Computed density, mean nearest-neighbour distance and shear modulus of crystals that contain platinum

The density, mean nearest-neighbour distance and shear modulus in the following table are calculated values. They were obtained with EAM in LAMMPS 22 Jul 2025 for 17 crystals that contain platinum.

| crystal | structure | density (g/cm³) | mean nearest-neighbour distance (Å) | shear modulus (GPa) |
|---|---|---|---|---|
| AlCoPt | half-Heusler | 10.05 | 2.4702 | 17.0 |
| AlCu3Pt | R3m | 10.42 | 2.5981 | 30.4 |
| Co2NiCu4Pt | P4mm | 11.00 | 2.5188 | 54.8 |
| Co2Ni4PdPt | Pmmm | 11.47 | 2.5438 | 60.8 |
| Cu5Pt | C2/m | 12.05 | 2.5305 | 53.3 |
| Fe2Pd9Pt | P4/mmm | 12.31 | 2.7042 | 59.6 |
| CoNi2Cu6Pt3 | Pmm2 | 13.50 | 2.5128 | 56.8 |
| Ni2PdPt | P4/mmm | 13.59 | 2.5961 | 55.5 |
| Co10NiPt5 | Pm | 14.10 | 2.5131 | 57.8 |
| Fe2CoNi2Pt3 | Pmm2 | 14.82 | 2.5393 | 49.0 |
| Pd3Pt5Mo4 | C2 | 15.04 | 2.7587 | 33.3 |
| FeCo5Pt6 | Cmmm | 16.36 | 2.6143 | 64.7 |
| AlAgPt2W12 | P2/m | 16.95 | 2.6308 | 129.6 |
| Au6Pt6WMo3 | I4mm | 17.73 | 2.7985 | 30.3 |
| AgAuPt2 | Pmm2 | 18.33 | 2.7545 | 48.3 |
| FeAuPt2 | P4/mmm | 18.57 | 2.7234 | 65.2 |
| Pt4W | I4/m | 20.45 | 2.7887 | 37.4 |

- The density ranges from 10.05 g/cm³ for AlCoPt to 20.45 g/cm³ for Pt4W.
- The mean nearest-neighbour distance and the density tend to move together in this table, although not every pair of crystals follows the pattern.
- Not every pair fits. Take AlCu3Pt (mean nearest-neighbour distance 2.5981 Å, density 10.42 g/cm³) and Co10NiPt5 (mean nearest-neighbour distance 2.5131 Å, density 14.10 g/cm³): AlCu3Pt has the larger mean nearest-neighbour distance, yet its density is lower.
- Among the crystals in the table, 3 contain tungsten. Their mean density is 18.38 g/cm³, compared with 13.69 g/cm³ for all others.